## Values of elastic constant C11, shear modulus, elastic constant C44 and density calculated for crystals that contain cobalt

The elastic constant C11, shear modulus, elastic constant C44 and density reported here for 12 crystals that contain cobalt are calculated values. They were obtained with SevenNet, using SevenNet-0.

```
crystal      structure  C11 (GPa)  shear modulus (GPa)  C44 (GPa)  density (g/cm³)
ZnCo3C           Pm-3m        325                 77.9         71             8.07
NbCo4Mo          F-43m        281                 57.9         66             9.41
MnCo9PtRu         P3m1        301                 53.3         44            10.70
Al6Co2NiRu3      P-3m1        279                 52.3         45             6.99
ZrCoRuSi2        I-4m2        222                 49.2         46             6.95
Co2Cu4PdPt        P4mm        246                 45.3         59            11.12
Al2CoPtRu2        P4mm        221                 43.1         69            10.47
ScZrCo4          F-43m        188                 41.9         51             7.58
Al2CoCu         P4/mmm        170                 35.0         38             5.82
Al6CoPt3          P3m1        184                 33.6         29             8.54
MgCd2CoO4         P3m1        125                 22.2         18             5.31
CoHgPb4           I422         51                  5.9          3            11.61
```

The density does not follow the elastic constant C11 in any clear way for these crystals. For ZrCoRuSi2 and Al2CoPtRu2, nearly identical elastic constants C11 (222 GPa vs 221 GPa) are accompanied by distinctly different densities (6.95 g/cm³ vs 10.47 g/cm³). Among the crystals in the table, 4 contain platinum. Their mean density is 10.21 g/cm³, while that of the others is 7.72 g/cm³. The density is highest for CoHgPb4 (11.61 g/cm³) and lowest for MgCd2CoO4 (5.31 g/cm³).